None of the numbers in this table were measured. They are the minimum direct gaps of 9 crystals with the half-Heusler structure, computed with r2SCAN in GPAW 26.7.0. Before these calculations, each structure was relaxed with another method, PBEsol. Unlike the other columns, the mean atomic mass requires no calculation of the crystal. The formula alone fixes it.

| crystal | minimum direct gap (eV) | mean atomic mass (u) |
|---|---|---|
| CeSO | 1.44 | 62.7 |
| ScPtSb | 1.28 | 120.6 |
| VFeSb | 1.27 | 76.2 |
| HfNiSi | 1.44 | 88.4 |
| YNiSb | 1.39 | 89.8 |
| VCoSi | 1.40 | 46.0 |
| ScPdSb | 1.29 | 91.0 |
| VRuSb | 1.32 | 91.3 |
| KAlSi | 0.56 | 31.4 |

Knowing the mean atomic mass of a crystal here tells us little about its minimum direct gap.